The table lists the Poisson's ratio, longitudinal speed of sound and volume per atom of 15 crystals of the CsCl type, all calculated with PET-OMAD-S in UPET 0.3.1.

| crystal | Poisson's ratio | longitudinal speed of sound (km/s) | volume per atom (Å³) |
|---|---|---|---|
| CsI | 0.2258 | 2.20 | 45.624 |
| BaHg | 0.2756 | 2.36 | 34.349 |
| RbBr | 0.2610 | 2.70 | 33.796 |
| LaCu | 0.3960 | 3.33 | 22.890 |
| LuAu | 0.3406 | 3.12 | 21.230 |
| CaPd | 0.3580 | 3.81 | 20.841 |
| ZrRu | 0.3158 | 5.50 | 16.841 |
| TiNb | 0.4914 | 4.13 | 16.759 |
| TaV | 0.4297 | 4.02 | 15.312 |
| TiMo | 0.4475 | 4.86 | 15.276 |
| ScNi | 0.3151 | 5.53 | 15.198 |
| ReMo | 0.3688 | 5.24 | 14.993 |
| PdSi | 0.4482 | 4.83 | 13.863 |
| BePd | 0.3306 | 5.49 | 10.956 |
| BeCu | 0.2873 | 5.99 | 9.466 |

The largest volume per atom belongs to CsI, at 45.624 Å³, and the smallest volume per atom to BeCu, at 9.466 Å³. As the longitudinal speed of sound goes up, the volume per atom mostly goes down. The trend fails for ZrRu and PdSi. ZrRu leads in longitudinal speed of sound, 5.50 km/s to 4.83 km/s, and yet its volume per atom of 16.841 Å³ is larger than the 13.863 Å³ of PdSi. ScNi and BePd break the trend too: ScNi has the higher longitudinal speed of sound, 5.53 km/s against 5.49 km/s, yet its volume per atom is larger, 15.198 Å³ against 10.956 Å³.